This table lists 12 films that contain strontium with their work function and density of states near the Fermi level. All values were calculated with PBEsol in GPAW 26.7.0.

| crystal | crystal structure | film | work function (eV) | DOS within 0.2 eV of the Fermi level (states/eV per atom) |
|---|---|---|---|---|
| Sr2N(11-20) | R-3m | 5.7 Å | 2.313 | 0.63 |
| SrPb(010) | Cmcm | 12.2 Å | 2.338 | 0.41 |
| Ba4Sr(100) | I4/m | 16.2 Å | 2.382 | 1.29 |
| NaSr2La3(11-20) | – | 12 Å, Na at the surface | 2.884 | 1.57 |
| Sr2Mg(10-10) | – | 11 Å, Mg at the surface | 2.949 | 1.29 |
| SrHf5(110) | P2/m | 8.3 Å | 3.055 | 1.37 |
| Sr2AuC(001) | Cmcm | 5.0 Å | 3.057 | 1.47 |
| SrSi2(110) | I4_1/amd | 14.0 Å | 3.388 | 0.34 |
| Sr5Al3Ga5Sn2(11-20) | – | 11 Å, Sn at the surface | 3.752 | 0.63 |
| SrAlGe(11-20) | – | 11 Å, Al at the surface | 3.787 | 0.45 |
| Sr5Al12Sn8(100) | – | 11 Å, Sn at the surface | 3.881 | 0.46 |
| SrCo2Ge2(101) | I4/mmm | 11.2 Å | 4.252 | 0.64 |

Sorting the entries by density of states near the Fermi level does not put them in any recognisable order of work function.